# Calculated values of band gaps for crystals that contain silicon

For 19 crystals that contain silicon, I calculated the band gaps with HSE06@PBE as implemented in GPAW. The results are collected in the following table. Before these calculations, I relaxed all structures with PBE. The column with the mean atomic mass is determined by the formula of each crystal rather than by the calculations.

```
crystal     structure  mean atomic mass (u)  band gap (eV)
Zr2Si3GeN8         Pm                    32            3.5
SiCO4            R-3m                    17            7.4
RbInSiO4         P6_3                    42            4.5
Zr2HfSiO8         I-4                    43            6.1
Hf3Si3N8           R3                    52            4.0
Si4GeC3O16         C2                    20            7.2
SiC3            P-4m2                    16            2.3
Si3Ge2SnN8         Pm                    33            3.7
Si3C               P3                    24            0.9
ZnSiS3            R3c                    38            1.1
Si2GeC3          P3m1                    27            1.8
SiGe2PbO8          C2                    42            3.2
Si3Ge2           C2/m                    46            1.1
ZrHf2SiS8          Cm                    61            1.9
HfSi3O8            C2                    33            6.8
Ca3SiO           Imma                    33            0.8
Mg6SiGe2         Immm                    35            0.5
Si5Ge          Cmc2_1                    36            1.0
Li2HgSi2O6        R-3                    33            3.1
```

In this table I see no clear relation between the band gap and the mean atomic mass. Separating the 8 crystals that contain oxygen from the rest gives mean band gaps of 4.9 eV and 2.0 eV, respectively. The band gap ranges from 0.5 eV for Mg6SiGe2 to 7.4 eV for SiCO4.